# Calculated mean nearest-neighbour distance and work function of films with (11-20) faces

For 6 films with (11-20) faces, the mean nearest-neighbour distance and work function were calculated with PW91, using SIESTA. The results are given in the following table.

```
crystal         crystal structure    film  mean nearest-neighbour distance (Å)  work function (eV)
Zr2CN(11-20)                 R-3m   9.8 Å                               2.2346                2.69
CoCu(11-20)               WC type   7.4 Å                               2.3862                4.09
Ti4PdSi(11-20)              P-6m2   6.7 Å                               2.5569                3.75
IrRu(11-20)                  R-3m   8.1 Å                               2.5989                4.35
Ti(11-20)                  P6/mmm  11.3 Å                               2.6731                3.75
Cd2SeS(11-20)                R-3m   6.0 Å                               2.7331                4.77
```

Among these crystals, Zr2CN(11-20) had the smallest mean nearest-neighbour distance (2.2346 Å) and Cd2SeS(11-20) the largest (2.7331 Å). On the whole, the work function increased with the mean nearest-neighbour distance, so that crystals with a larger mean nearest-neighbour distance mostly had a larger work function. An exception to this tendency was Ti(11-20): its mean nearest-neighbour distance was larger than that of CoCu(11-20) (2.6731 Å against 2.3862 Å), yet its work function was smaller (3.75 eV against 4.09 eV).